# A table of work function and mean nearest-neighbour distance for films with (001) faces

Here are the work function and mean nearest-neighbour distance I calculated for 13 films with (001) faces, using rev-vdW-DF2 as implemented in CP2K 2026.2.

```
crystal          crystal structure                     film  work function (eV)  mean nearest-neighbour distance (Å)
RuGe(001)                    P2_13                    7.3 Å                4.90                               2.4861
WMo2(001)                     Fmmm                    6.7 Å                4.83                               2.6735
TaNbWGe6(001)                    –   14 Å, W at the surface                4.82                               2.6067
IrGe(001)                     Pnma                   12.5 Å                4.82                               2.4906
MoSiGe(001)                      –   8 Å, Ge at the surface                4.77                               2.6186
Cu4SbAs(001)                     –  12 Å, As at the surface                4.70                               2.5922
Cu2Sb(001)                       –  12 Å, Sb at the surface                4.69                               2.6328
WSi2(001)                   I4/mmm                   11.7 Å                4.67                               2.5845
MoSi2(001)                       –   8 Å, Si at the surface                4.64                               2.5723
CuAgAu2Sn2(001)               Immm                   20.3 Å                4.48                               2.7878
Au3Sn8Bi4(001)                   –  10 Å, Bi at the surface                3.99                               2.8604
HfTa2C3(001)                I4/mmm                    6.7 Å                3.76                               2.1821
HfTiN2(001)                   Pmmn                   12.5 Å                3.73                               2.1325
```

Sorting the table by mean nearest-neighbour distance does not bring the work function into any recognisable order. Among the crystals that contain germanium, of which there are 4, the mean work function comes to 4.83 eV. The other crystals have a mean of 4.39 eV. No crystal in the table has a work function above that of RuGe(001), which is 4.90 eV, or below that of HfTiN2(001), which is 3.73 eV.